Change in volume per atom and maximum gap near the Fermi level for a set of point defects in crystals that contain oxygen

For 7 point defects in crystals that contain oxygen, we calculated the change in volume per atom and maximum gap near the Fermi level with MS2 in VASP, and the results are collected in the table below.

| crystal | crystal structure | defect | change in volume (%) | max. gap near the Fermi level (eV) |
|---|---|---|---|---|
| Sc3PO7 | R3m | 14.3% F | 5.36 | 3.808 |
| KSrCO3F | Amm2 | Bi-doped, +2% biaxial strain in the (11-20) plane, cell of 28 atoms | -0.94 | 2.764 |
| CaH12I2O6 | P321 | Se-doped, cell of 42 atoms | -3.25 | 2.345 |
| La2SO2 | P-3m1 | 25% As, +3% biaxial strain in the (0001) plane | 1.75 | 1.752 |
| SiO2 | P4_2/mnm | P-doped, cell of 24 atoms | 9.17 | 1.518 |
| In2O3 | Ia-3 | Cd-doped, cell of 40 atoms | 0.53 | 0.945 |
| Ta2O5 | Cmmm | 25% Pd | -1.43 | 0.785 |

Among the crystals listed, the largest change in volume per atom is found for P-doped SiO2, at 9.17 %, while Se-doped CaH12I2O6 has the smallest, at -3.25 %. For these crystals, knowing the change in volume per atom gives little indication of the maximum gap near the Fermi level.